Table of lattice parameter a and formation energy, crystals of space group R3m that contain tellurium

Calculation setup: optB88-vdW, code SIESTA. The table gives lattice parameter a and formation energy for 14 crystals of space group R3m that contain tellurium. Whether every crystal listed can be made is not something these calculations tell you. Some are known only as calculated structures.

<table>
<tr><th>crystal</th><th>a (Å)</th><th>formation energy (eV/atom)</th></tr>
<tr><td>ScSbTe2Se</td><td>4.1369</td><td>-0.85</td></tr>
<tr><td>PdPtTe2</td><td>4.0595</td><td>-0.19</td></tr>
<tr><td>GaAuTeSe</td><td>3.8046</td><td>-0.06</td></tr>
<tr><td>Ge2Sb4Te5Se3</td><td>4.2799</td><td>-0.04</td></tr>
<tr><td>Sc4Ge2Te5Se3</td><td>3.9184</td><td>-0.42</td></tr>
<tr><td>ZnHg6Te6Se</td><td>4.6127</td><td>-0.21</td></tr>
<tr><td>GaTlTeSe</td><td>4.1945</td><td>-0.24</td></tr>
<tr><td>Ge2Bi4Te5Se3</td><td>4.3302</td><td>-0.06</td></tr>
<tr><td>GaAgTeSe</td><td>3.7626</td><td>-0.03</td></tr>
<tr><td>CdSiTe2Se</td><td>3.9046</td><td>-0.10</td></tr>
<tr><td>ScBiTeSe2</td><td>4.0948</td><td>-1.05</td></tr>
<tr><td>ScSbTeSe2</td><td>4.0515</td><td>-1.01</td></tr>
<tr><td>Zn4TeSe3</td><td>4.1224</td><td>-0.61</td></tr>
<tr><td>GaInTeSe</td><td>4.1353</td><td>-0.41</td></tr>
</table>

Of all entries, ZnHg6Te6Se has the largest lattice parameter a, at 4.6127 Å. GaAgTeSe has the smallest, at 3.7626 Å. Formation energy and lattice parameter a show no clear relation in this table.